Crystals that contain cadmium: formation energy, band gap and density

The table below gives the formation energy, band gap and density of 7 crystals that contain cadmium, calculated with PBE+D3(BJ) in Quantum ESPRESSO.

| crystal | structure | formation energy (eV/atom) | band gap (eV) | density (g/cm³) |
|---|---|---|---|---|
| Cd2BrCl3 | Fmm2 | -1.104 | 2.7 | 3.8 |
| Cd2PCl | P3m1 | -0.340 | 0.0 | 4.4 |
| CdCl2 | fluorite | -1.021 | 1.6 | 4.4 |
| CdS | zinc blende | -0.683 | 1.1 | 4.8 |
| Cd2AsI | P3m1 | -0.269 | 0.0 | 5.3 |
| CdHgTeSe | R3m | -0.266 | 0.0 | 6.8 |
| CdPbO2 | Pmma | -0.955 | 0.0 | 9.3 |

Among these crystals, CdPbO2 has the highest density (9.3 g/cm³) and Cd2BrCl3 the lowest (3.8 g/cm³). On the whole, the density and the band gap move in opposite directions: a higher density mostly goes with a smaller band gap. Compare CdS with Cd2PCl: the density is 4.8 g/cm³ for CdS and 4.4 g/cm³ for Cd2PCl, so CdS has the higher density. Its band gap, however, is larger, 1.1 eV against 0.0 eV. The 3 crystals that contain chlorine have a mean density of 4.2 g/cm³, while the others have a mean of 6.5 g/cm³.